For 9 crystals of space group I4_1/amd, the mean nearest-neighbour distance, basal-plane Drude plasma energy and c-axis phonon-limited resistivity at 300 K were calculated with PBEsol, using the unnamed plane-wave code. The results are given in the following table.

```
crystal  mean nearest-neighbour distance (Å)  basal-plane Drude plasma energy (eV)  c-axis phonon-limited resistivity at 300 K (μΩ cm)
TaB2                                  1.9858                                   9.0                                                 8.8
Ti2N                                  2.0298                                   3.2                                                38.1
Sc2N                                  2.2035                                   2.5                                                58.0
Si                                    2.4877                                  10.6                                                 6.9
CaSi2                                 2.5467                                   4.4                                                42.7
LaSi2                                 2.6040                                   5.3                                                19.6
CuPt                                  2.6557                                   4.3                                                12.6
TiAl                                  2.7030                                   2.6                                                22.5
NbAl                                  2.7649                                   3.6                                                14.7
```

The data indicate that a lower basal-plane Drude plasma energy is usually found alongside a higher c-axis phonon-limited resistivity at 300 K. CaSi2 and TiAl do not follow the tendency. The c-axis phonon-limited resistivity at 300 K is 42.7 μΩ cm for CaSi2 and 22.5 μΩ cm for TiAl, so higher for CaSi2, while the basal-plane Drude plasma energy of CaSi2 (4.4 eV) is higher than that of TiAl (2.6 eV). The tendency is broken by LaSi2 and CuPt as well. The c-axis phonon-limited resistivity at 300 K is higher for LaSi2 (19.6 μΩ cm) than for CuPt (12.6 μΩ cm), while the basal-plane Drude plasma energy of LaSi2 (5.3 eV) is higher than the basal-plane Drude plasma energy of CuPt (4.3 eV). The 3 crystals that contain silicon have a mean basal-plane Drude plasma energy of 6.8 eV. The others have a mean of 4.2 eV.